The values in this table are band gaps for 12 crystals that contain tellurium, calculated in VASP 6.6.1 at the optB86b-vdW level. For the structures themselves, a relaxation with rev-vdW-DF2 was done first, and these calculations start from it. Unlike the other columns, the mean atomic mass does not depend on the calculations. It is given by the formula.

| crystal | structure | band gap (eV) | mean atomic mass (u) |
|---|---|---|---|
| MoTe2 | P6_3/mmc | 0.71 | 117.0 |
| GeBiSbTe4 | C2/m | 0.38 | 130.5 |
| GeBi3SbTe7 | P3m1 | 0.32 | 142.9 |
| YInGe2Te5 | P3m1 | 0.19 | 109.7 |
| GeSnSb4Te8 | P2/m | 0.18 | 121.4 |
| InGe2BiTe5 | P3m1 | 0.17 | 123.0 |
| GeBi2Te2S2 | R3m | 0.16 | 115.7 |
| ScInGe2Te5 | P3m1 | 0.00 | 104.8 |
| Sc2GeTe2S2 | R3m | 0.00 | 68.8 |
| GaInGe2Te5 | P3m1 | 0.00 | 107.5 |
| TiMoTe3Se | P3m1 | 0.00 | 100.9 |
| GaGe2BiTe5 | P3m1 | 0.00 | 118.0 |

In most cases, a crystal whose band gap is larger also has a mean atomic mass that is higher. An example that does not fit is MoTe2 against InGe2BiTe5: 0.71 eV against 0.17 eV in band gap, but 117.0 u against 123.0 u in mean atomic mass, so the mean atomic mass of MoTe2 is lower. YInGe2Te5 and GaGe2BiTe5 are another exception: YInGe2Te5 has the larger band gap of the two (0.19 eV against 0.00 eV), yet its mean atomic mass is lower, at 109.7 u compared with 118.0 u for GaGe2BiTe5.